Calculated values of maximum zone-centre phonon frequency without LO shift and density for crystals that contain arsenic

The following table gives calculated values of the maximum zone-centre phonon frequency without LO shift and density for 10 crystals that contain arsenic. All calculations were carried out with PBEsol+D3(BJ) in SIESTA.

<table>
<tr><th>crystal</th><th>max. phonon at Γ, no LO shift (cm⁻¹)</th><th>density (g/cm³)</th></tr>
<tr><td>GaAs (zinc blende)</td><td>273.47</td><td>5.3</td></tr>
<tr><td>Ga2AsP (P3m1)</td><td>364.97</td><td>4.8</td></tr>
<tr><td>CaMgZn4As4 (P2/m)</td><td>257.15</td><td>5.5</td></tr>
<tr><td>ZnCdAsI (P3m1)</td><td>262.81</td><td>5.7</td></tr>
<tr><td>Al2AsP (R3m)</td><td>436.25</td><td>3.1</td></tr>
<tr><td>GaAs (wurtzite)</td><td>275.03</td><td>5.3</td></tr>
<tr><td>AlAs (wurtzite)</td><td>369.75</td><td>3.7</td></tr>
<tr><td>Ga3Sb2As (I-4m2)</td><td>250.99</td><td>5.6</td></tr>
<tr><td>AlGa2SbAs2 (I-4m2)</td><td>366.76</td><td>5.0</td></tr>
<tr><td>KMgAs (P4/nmm)</td><td>317.37</td><td>3.1</td></tr>
</table>

Averaged over the 3 crystals that contain aluminium, the density came to 3.9 g/cm³, against 5.0 g/cm³ for the remaining crystals. In most cases, a crystal with a higher density than another had a lower maximum zone-centre phonon frequency without LO shift. One exception was AlGa2SbAs2: its density was higher than that of KMgAs (5.0 g/cm³ against 3.1 g/cm³), yet its maximum zone-centre phonon frequency without LO shift, 366.76 cm⁻¹, was higher than the 317.37 cm⁻¹ of KMgAs.